We calculated the Debye temperature and mean nearest-neighbour distance of 12 crystals of four elements. The method was EAM. The program was LAMMPS 22 Jul 2025. The results are collected in the table below.

\begin{tabular}{lrr}
\hline
crystal & elastic Debye temperature (K) & mean nearest-neighbour distance (Å) \\
\hline
CoNi5CuPt (I2\_12\_12\_1) & 380 & 2.4890 \\
Fe2Co3Ni6Pt (Pm) & 377 & 2.4773 \\
Fe2Co2Ni3Pd (Pmm2) & 361 & 2.5168 \\
Co2Ni2Cu3Pd (Pmm2) & 348 & 2.5166 \\
Fe3CoNi5Pt3 (Pmmm) & 302 & 2.5085 \\
FeCoNiPt (Pmmm) & 298 & 2.5443 \\
FeNiPdPt (R3m) & 293 & 2.5590 \\
FeNiPdPt (P2/m) & 286 & 2.6034 \\
Fe3CoNi4Pt4 (Pmm2) & 278 & 2.5363 \\
CoCu5AgPt (Pmm2) & 266 & 2.5427 \\
Al2Ni2Cu3Ag3 (Pm) & 266 & 2.6251 \\
Al6NiCuPt2 (P3m1) & 173 & 2.5449 \\
\hline
\end{tabular}

Which crystal has the largest mean nearest-neighbour distance? The answer is Al2Ni2Cu3Ag3, with 2.6251 Å. The smallest mean nearest-neighbour distance is found for Fe2Co3Ni6Pt, with 2.4773 Å. There is a tendency in the table. Crystals with a larger mean nearest-neighbour distance generally show a lower Debye temperature. It holds for most crystals, but not necessarily for all.

The trend has exceptions, and FeNiPdPt (R3m) and CoCu5AgPt are one example. FeNiPdPt (R3m) has a larger mean nearest-neighbour distance than CoCu5AgPt (2.5590 Å versus 2.5427 Å). Still, the Debye temperature of FeNiPdPt (R3m) is higher (293 K versus 266 K). CoCu5AgPt and Al6NiCuPt2 make an instructive pair. The mean nearest-neighbour distance is 2.5427 Å for CoCu5AgPt and 2.5449 Å for Al6NiCuPt2. The Debye temperature, however, is 266 K for CoCu5AgPt and 173 K for Al6NiCuPt2.